# Results for crystals that contain boron: density, formation energy and mean nearest-neighbour distance

The following table holds density, formation energy and mean nearest-neighbour distance of 19 crystals that contain boron, as computed with PET-OMat-S in UPET 0.3.1. Mean atomic mass needs no calculation. The formula fixes it.

```
crystal,density (g/cm³),formation energy (eV/atom),mean nearest-neighbour distance (Å),mean atomic mass (u)
Al2BSbAs2 (P3m1),4.153,0.08,2.384,56
Sc2BN3 (Immm),4.014,-0.74,1.974,24
Sc4InBP6 (P3m1),3.007,-0.54,2.434,41
AlIn2BN4 (Cm),5.697,-0.26,1.803,40
Hf3B2 (P4/mbm),12.653,-0.44,2.280,111
NaPt3B (P6/mmm),13.584,-0.44,2.285,124
AlIn3B2N6 (P31m),5.762,-0.11,1.770,40
B4SbN3 (Cm),3.875,-0.33,1.575,26
Fe2MoB4 (Immm),7.176,-0.39,1.942,36
GaB2PN2 (Cm),3.099,-0.38,1.550,25
Au2B3 (P6_3/mmc),11.755,0.68,2.072,85
TaMnB2 (Amm2),10.652,-0.58,2.051,64
Mn5SiB2 (I4/mcm),6.792,-0.46,2.117,41
ScGaBN3 (P-3m1),4.221,-0.27,1.830,28
GaBBi4Sb2 (P3m1),6.831,0.42,2.736,145
Sc3Al3Ga3In2BN12 (P3),4.732,-0.88,1.910,35
Fe2NiOsB4 (Pm),9.778,-0.23,1.981,50
Ga2B2AsN3 (Pmm2),4.619,-0.25,1.772,35
MnCrB8 (P2/m),4.421,-0.28,1.792,19
```

The formation energy is highest for Au2B3 (0.68 eV/atom) and lowest for Sc3Al3Ga3In2BN12 (-0.88 eV/atom). In this table the formation energy and the mean atomic mass show no clear relation. For the 4 entries that contain scandium, the mean formation energy comes to -0.61 eV/atom. The other entries give -0.20 eV/atom.